Results: work function and density of states near the Fermi level for films with (11-20) faces

I used CP2K 2026.2 with PBE+D3(BJ) to calculate the work function and density of states near the Fermi level of the 6 films with (11-20) faces in this table. Structure relaxation was done earlier, with PBE.

```
crystal          crystal structure   film  work function (eV)  DOS within 0.2 eV of the Fermi level (states/eV per atom)
Si3C(11-20)                   P3m1  5.1 Å                 5.3                                                       0.50
Si2GeC(11-20)                 P3m1  5.2 Å                 5.1                                                       0.48
AuSbTe2(11-20)                 R3m  8.3 Å                 5.0                                                       0.58
MgB2(11-20)                 P6/mmm  4.6 Å                 4.4                                                       0.46
In2BSb2P(11-20)               P3m1  6.3 Å                 4.1                                                       0.25
K2Ge2CS(11-20)                P3m1  5.2 Å                 1.5                                                       0.21
```

Si3C(11-20) has the largest work function in the table, 5.3 eV, and K2Ge2CS(11-20) has the smallest work function, 1.5 eV. As a rule in this table, a higher density of states near the Fermi level goes together with a larger work function. One pair that does not fit is AuSbTe2(11-20) (density of states near the Fermi level 0.58 states/eV per atom, work function 5.0 eV) and Si3C(11-20) (density of states near the Fermi level 0.50 states/eV per atom, work function 5.3 eV). The density of states near the Fermi level of AuSbTe2(11-20) is higher, and still its work function is smaller.